Films with (11-20) faces compared by electron affinity and band gap

This entry covers 12 films with (11-20) faces. Their electron affinity and band gap come from HSE06@PBE calculations run in GPAW 26.7.0. The structures used here come from an earlier relaxation with LDA.

| crystal | crystal structure | film | electron affinity (eV) | band gap (eV) |
|---|---|---|---|---|
| Sr2CaF6(11-20) | P-3m1 | 3.9 Å | 0.97 | 7.90 |
| K2ICl(11-20) | R-3m | 11.4 Å | 1.32 | 4.69 |
| LiBSe2(11-20) | P3m1 | 3.5 Å | 2.90 | 3.34 |
| Mg2SeS(11-20) | R3m | 14.2 Å | 2.93 | 3.92 |
| Li3Sb(11-20) | P6_3/mmc | 9.1 Å | 3.10 | 1.22 |
| NaSnP(11-20) | P6_3mc | 5.8 Å | 3.11 | 1.45 |
| AlGa2P3(11-20) | P3m1 | 3.8 Å | 3.46 | 2.72 |
| ZnSiN2(11-20) | R3m | 6.1 Å | 3.72 | 2.85 |
| AlGaInAs3(11-20) | – | 8 Å, As at the surface | 3.77 | 1.69 |
| GaAlSb2(11-20) | R3m | 8.6 Å | 3.79 | 1.14 |
| AlGa2Sb3(11-20) | P3m1 | 8.6 Å | 3.80 | 1.13 |
| InAlSb2(11-20) | R3m | 11.1 Å | 3.92 | 1.03 |

Of all the crystals listed, InAlSb2(11-20) comes out with the largest electron affinity (3.92 eV), while Sr2CaF6(11-20) has the smallest (0.97 eV). Crystals with a larger electron affinity mostly have a smaller band gap. ZnSiN2(11-20) and Li3Sb(11-20) go against this: ZnSiN2(11-20) has an electron affinity of 3.72 eV and Li3Sb(11-20) one of 3.10 eV, but the band gap is 2.85 eV for ZnSiN2(11-20) and 1.22 eV for Li3Sb(11-20), so that of ZnSiN2(11-20) is larger. Averaged over the 5 crystals that contain aluminium, the electron affinity is 3.75 eV. For the rest it is 2.58 eV.